Below you'll find 16 crystals of space group P4/mmm with their densities of states near the Fermi level. These are calculated values. The method was SCAN, run in VASP. I took structures that had already been relaxed with PBEsol. The mean atomic mass column comes straight from the formula, not from any calculation.

```
crystal     DOS within 0.2 eV of the Fermi level (states/eV per atom)  mean atomic mass (u)
KVO2                                                             0.58                  30.5
CrWO6                                                            0.39                  41.5
RbVO2                                                            0.74                  42.1
CaCdO2                                                           0.07                  46.1
Mg4As2Te                                                         0.42                  53.5
CsVO2                                                            0.76                  54.0
Sr2HfNbO6                                                        0.22                  54.3
BaNa2BrN                                                         0.28                  55.4
La2HfCoO6                                                        0.10                  61.1
NbSnPb2O6                                                        0.34                  72.2
Al2RhIr                                                          0.25                  87.3
Ti4Pd3Ir                                                         1.18                  87.9
BaPd2As2                                                         0.37                 100.0
CaLaSn6                                                          0.41                 111.4
Hg3PbTe3Se                                                       0.47                 158.8
InBi                                                             0.49                 161.9
```

Mean atomic mass and density of states near the Fermi level don't seem to be related here in any clear way. Ti4Pd3Ir comes out with the highest density of states near the Fermi level, 1.18 states/eV per atom. At the other end is CaCdO2, with 0.07 states/eV per atom. The series KVO2 0.58 states/eV per atom, RbVO2 0.74 states/eV per atom, CsVO2 0.76 states/eV per atom changes only one element, down the periodic table. The density of states near the Fermi level rises throughout. Split the table by whether the crystals contain vanadium. The 3 that do average 0.69 states/eV per atom in density of states near the Fermi level, the others 0.38 states/eV per atom.